Using GPAW 26.7.0 at the rSCAN level, we have calculated the minimum direct gaps of 8 crystals that contain sulfur, and the table below sets them side by side. The starting point for these calculations was a set of structures already relaxed with r2SCAN+D3(BJ). Only the mean atomic mass stands apart from the calculated values, because it is determined by the formula.

\begin{tabular}{lrr}
\hline
crystal & minimum direct gap (eV) & mean atomic mass (u) \\
\hline
Al8Te3Se3S2 (Pm) & 1.253 & 56.23 \\
SnS2 (CdI2 type) & 2.236 & 60.94 \\
Al2SeS (P-3m1) & 2.710 & 41.25 \\
HfSnSe2S2 (P-3m1) & 1.384 & 86.54 \\
In2SeS (P-3m1) & 1.011 & 85.17 \\
Ga2SeS (P-3m1) & 1.795 & 62.62 \\
MoSeS (Cm) & 1.514 & 68.99 \\
SiS2 (Ibam) & 3.456 & 30.74 \\
\hline
\end{tabular}

In most cases, a crystal with a higher mean atomic mass has a smaller minimum direct gap, though this should be read as a tendency rather than a strict rule. The tendency does not hold for Ga2SeS and Al8Te3Se3S2. With a higher mean atomic mass (62.62 u against 56.23 u), Ga2SeS still has a larger minimum direct gap (1.795 eV against 1.253 eV). The minimum direct gap ranges from 1.011 eV for In2SeS up to 3.456 eV for SiS2.